Computed formation energy and volume per atom of crystals of three elements

The unnamed code was used to compute the formation energy and volume per atom of 7 crystals of three elements with HSE06. The table collects the results. No calculation went into the mean atomic mass. The formula determines it.

```
crystal   structure  formation energy (eV/atom)  volume per atom (Å³)  mean atomic mass (u)
TaNb5N6       P-62m                      −1.259                10.457                 60.79
Lu2CuO4      I4/mmm                      −2.683                11.809                 68.21
CeSnO4       P4/nmm                      −2.455                11.965                 53.80
LuWO4          Cmmm                      −2.603                12.551                 70.47
SrSnO3       I4/mcm                      −2.267                13.182                 50.87
Si3Sn3N8         Cc                      −0.341                13.281                 39.46
Al2AsP        P-6m2                      −0.372                16.916                 39.96
```

Si3Sn3N8 has the highest formation energy in the table, at −0.341 eV/atom. Lu2CuO4 has the lowest, at −2.683 eV/atom. The formation energy and the mean atomic mass tend to move in opposite directions. Where the formation energy is higher, the mean atomic mass is usually lower. Not every crystal fits. TaNb5N6 has a higher formation energy than CeSnO4, −1.259 eV/atom against −2.455 eV/atom. Yet its mean atomic mass is higher, 60.79 u against 53.80 u. Split the table in two. The 4 crystals that contain oxygen average −2.502 eV/atom in formation energy, the rest −0.657 eV/atom.